Electron affinity, band gap and surface energy for a set of films with (110) faces

We report the electron affinity, band gap and surface energy of 12 films with (110) faces, calculated at the WC level with SIESTA 5.4.2.

| crystal | crystal structure | film | electron affinity (eV) | band gap (eV) | surface energy (J/m²) |
|---|---|---|---|---|---|
| GeSnTe2(110) | P4/mmm | 12.2 Å | 3.87 | 0.4 | 0.2 |
| TlCuSe2(110) | I-42d | 4.1 Å | 4.72 | 0.3 | 0.3 |
| InBi(110) | zinc blende | 9.7 Å | 3.75 | 0.3 | 0.3 |
| SnS(110) | Pnma | 3.8 Å | 4.19 | 0.9 | 0.4 |
| GaCuSe2(110) | I-42d | 11.9 Å | 4.16 | 1.0 | 0.5 |
| CdS(110) | zinc blende | 12.4 Å | 4.30 | 1.6 | 0.5 |
| CuInS2(110) | I-42d | 5.9 Å | 4.27 | 1.0 | 0.6 |
| SnS2(110) | I-42d | 9.7 Å | 4.96 | 1.4 | 0.6 |
| GaAs(110) | zinc blende | 8.0 Å | 3.86 | 1.0 | 0.7 |
| LiZnP(110) | half-Heusler | 10.2 Å | 2.94 | 1.1 | 0.8 |
| Sr2SnO4(110) | Cmce | 7.8 Å | 2.51 | 2.4 | 1.2 |
| NbBO4(110) | I4_1/amd | 8.7 Å | 5.14 | 2.6 | 1.6 |

The data show a tendency for band gap to be larger where surface energy is higher. For GaAs(110) and CdS(110), the trend is reversed: 0.7 J/m² against 0.5 J/m² in surface energy, but 1.0 eV against 1.6 eV in band gap, so the band gap of GaAs(110) is smaller.